Using SCAN in VASP 6.6.1, we calculated the degree of spin polarisation near the Fermi level and maximum atomic spin moment of 7 crystals that contain nitrogen, and the results are listed below. Structure relaxation was done separately, with r2SCAN, ahead of the calculations reported here. The column for mean atomic mass is taken from the formula of each crystal, not from the calculations.

| crystal | structure | degree of spin polarisation (%) | mean atomic mass (u) | max. spin moment of an atom (μB) |
|---|---|---|---|---|
| HfCrN2 | P-3m1 | 21.7 | 64.6 | 2.4 |
| Zr4CrC2N3 | I4/mmm | 14.9 | 48.3 | 3.0 |
| Ba2VPN4 | P4mm | 39.4 | 51.6 | 1.0 |
| Zr2HfCrN4 | C2/m | 0.9 | 58.6 | 2.5 |
| Zr2HfVN4 | C2/m | 40.2 | 58.5 | 2.0 |
| Ti2CrN3 | P-3m1 | 0.8 | 31.6 | 2.6 |
| Hf2Ru3N5 | I4/mmm | 48.5 | 73.0 | 1.1 |

Of all entries, Hf2Ru3N5 has the highest degree of spin polarisation near the Fermi level at 48.5 %, and Ti2CrN3 has the lowest degree of spin polarisation near the Fermi level at 0.8 %. There is a general tendency for the degree of spin polarisation near the Fermi level to be lower in crystals whose maximum atomic spin moment is larger.

Exceptions exist. For Zr4CrC2N3, the maximum atomic spin moment is 3.0 μB and the degree of spin polarisation near the Fermi level 14.9 %, for Zr2HfCrN4 they are 2.5 μB and 0.9 %, so the maximum atomic spin moment of Zr4CrC2N3 is larger while its degree of spin polarisation near the Fermi level is higher. The 4 crystals that contain chromium have a mean degree of spin polarisation near the Fermi level of 9.6 %. The rest average 42.7 %.